Calculated with PBEsol in GPAW, the ionisation energy and band gap of 14 films that contain sulfur are collected in the table below.

\begin{tabular}{lrrrr}
\hline
crystal & crystal structure & film & ionisation energy (eV) & band gap (eV) \\
\hline
GeS2(110) & I-42d & 5.9 Å & 6.59 & 1.948 \\
ZrHfS4(010) & P2\_1/c & 12.5 Å & 6.42 & 0.914 \\
Li2Ga2Se3S(010) & Cm & 3.9 Å & 6.33 & 2.759 \\
ZnS(11-20) & P6\_3mc & 5.7 Å & 6.17 & 2.688 \\
Zn2CdHgS4(010) & Cm & 7.9 Å & 6.03 & 1.802 \\
Be2CdHgS4(11-20) & P3m1 & 7.5 Å & 5.84 & 1.843 \\
Hf3Sn3Te2S10(110) & – & 8 Å, Te at the surface & 5.61 & 0.309 \\
Zn2Hg2TeS3(11-20) & – & 8 Å, Te at the surface & 5.45 & 1.473 \\
GaInSeS(100) & Pmn2\_1 & 5.8 Å & 5.42 & 0.612 \\
CdS(001) & rock salt & 5.4 Å & 5.32 & 0.848 \\
Pb2SeS(11-20) & R-3m & 8.5 Å & 4.68 & 1.120 \\
KHS(100) & P2\_1/m & 8.4 Å & 4.43 & 2.997 \\
Y2SO2(11-20) & P-3m1 & 5.6 Å & 4.20 & 2.062 \\
BaCaS2(11-20) & R-3m & 8.5 Å & 4.16 & 2.082 \\
\hline
\end{tabular}

At 2.997 eV, the band gap of KHS(100) is the largest in the set. That of Hf3Sn3Te2S10(110), 0.309 eV, is the smallest. No clear link between the ionisation energy and the band gap appears among these crystals.